The following table presents the minimum direct gap and mean nearest-neighbour distance of 8 crystals of two elements, as calculated with r2SCAN+D4 using the unnamed plane-wave code. The mean atomic mass given in the table is not a result of the calculations. It follows directly from the chemical formula.

```
crystal    structure  mean atomic mass (u)  minimum direct gap (eV)  mean nearest-neighbour distance (Å)
GaSb        wurtzite                 95.74                      0.4                               2.6401
CdSe     zinc blende                 95.69                      1.1                               2.6458
GaP         wurtzite                 50.35                      1.8                               2.3488
ZnTe     zinc blende                 96.49                      1.9                               2.6361
ZnTe             R3m                 96.49                      1.9                               2.6354
InS             C2/m                 73.44                      2.0                               2.5497
BP          wurtzite                 20.89                      2.9                               1.9523
AlP         wurtzite                 28.98                      2.9                               2.3629
```

The mean nearest-neighbour distance ranges from 1.9523 Å for BP to 2.6458 Å for CdSe. Crystals with a larger mean nearest-neighbour distance generally have a higher mean atomic mass as well, although the relation is not strict. One deviation concerns CdSe and ZnTe (R3m). The mean nearest-neighbour distance is larger for CdSe, at 2.6458 Å against 2.6354 Å, but the mean atomic mass of CdSe, 95.69 u, is lower than that of ZnTe (R3m), 96.49 u. For the crystals BP 1.9523 Å, AlP 2.3629 Å, GaP 2.3488 Å, related by substitution of one element down a group of the periodic table, the mean nearest-neighbour distance follows no monotonic course.